The table holds densities of states near the Fermi level for 10 crystals that contain selenium. The values come from vdW-DF calculations run in SIESTA. Before these calculations, each structure was relaxed with PBE+D3(BJ). The mean atomic mass column follows directly from each formula.

\begin{tabular}{lrr}
\hline
crystal & mean atomic mass (u) & DOS within 0.2 eV of the Fermi level (states/eV per atom) \\
\hline
NbSeS (R3m) & 67.98 & 0.900 \\
TiSe2 (CdI2 type) & 68.60 & 0.284 \\
VSe2 (CdI2 type) & 69.63 & 0.568 \\
YNbSe4 (P2/m) & 82.95 & 0.173 \\
NbWSe2S2 (P-6m2) & 83.13 & 0.495 \\
Hf2VSe6 (C2/m) & 97.97 & 0.514 \\
ReSeS (P-6m2) & 99.08 & 0.847 \\
TiWTeSe3 (P3m1) & 99.37 & 0.299 \\
HfTaSe3S (Cm) & 104.74 & 0.351 \\
VPt2Te2Se4 (C2/m) & 112.47 & 0.537 \\
\hline
\end{tabular}

In this table, mean atomic mass and density of states near the Fermi level show no clear relation. The highest density of states near the Fermi level in the table belongs to NbSeS (0.900 states/eV per atom), the lowest to YNbSe4 (0.173 states/eV per atom).

Mean density of states near the Fermi level: 0.648 states/eV per atom for the 4 crystals that contain sulfur, 0.396 states/eV per atom for the rest. Compare NbSeS and TiSe2: mean atomic mass 67.98 u and 68.60 u, density of states near the Fermi level 0.900 states/eV per atom and 0.284 states/eV per atom. Similar in one, clearly apart in the other.